## Films with (100) faces and their ionisation energy, electron affinity and minimum direct gap

The following table collects calculated values of the ionisation energy, electron affinity and minimum direct gap for 10 films with (100) faces. Each value was obtained with HSE06@PBE, as implemented in GPAW 26.7.0. Before these calculations, all structures were relaxed with r2SCAN.

```
crystal         crystal structure              film  ionisation energy (eV)  electron affinity (eV)  minimum direct gap (eV)
Ga5As4P(100)                 Imm2             4.0 Å                    5.72                   3.381                    2.338
Rb2SiI5Br(100)               I4mm            15.8 Å                    6.30                   5.096                    1.202
Pb4TeSeS2(100)               C2/m             7.0 Å                    5.62                   4.614                    1.005
Cd6TeS5(100)                   C2            12.6 Å                    6.26                   4.209                    2.046
Si3Sn(100)                   P2/m  11.4 Å, H-capped                    4.76                   3.607                    1.250
ZrSeO(100)                 P4/nmm             5.5 Å                    5.29                   3.475                    1.818
CsCSN(100)                   Pnma             4.0 Å                    6.57                   1.392                    5.182
In2O3(100)                   C2/m            11.6 Å                    7.44                   5.366                    2.077
Zn2CdS3(100)               Cmc2_1             5.9 Å                    7.18                   3.498                    3.678
BaSrF4(100)                P4/nmm             8.4 Å                    8.21                   0.782                    7.432
```

The minimum direct gap and the ionisation energy tend to increase together. The tendency does not hold for Ga5As4P(100) and Rb2SiI5Br(100). Of the two, Ga5As4P(100) has the larger minimum direct gap, at 2.338 eV compared with 1.202 eV. Its ionisation energy, however, is lower: 5.72 eV compared with 6.30 eV.

Si3Sn(100) and Pb4TeSeS2(100) form a second exception. Si3Sn(100) has the larger minimum direct gap of the two, at 1.250 eV against 1.005 eV. Its ionisation energy, however, is lower than that of Pb4TeSeS2(100), at 4.76 eV against 5.62 eV. The ionisation energy ranges from 4.76 eV for Si3Sn(100) to 8.21 eV for BaSrF4(100).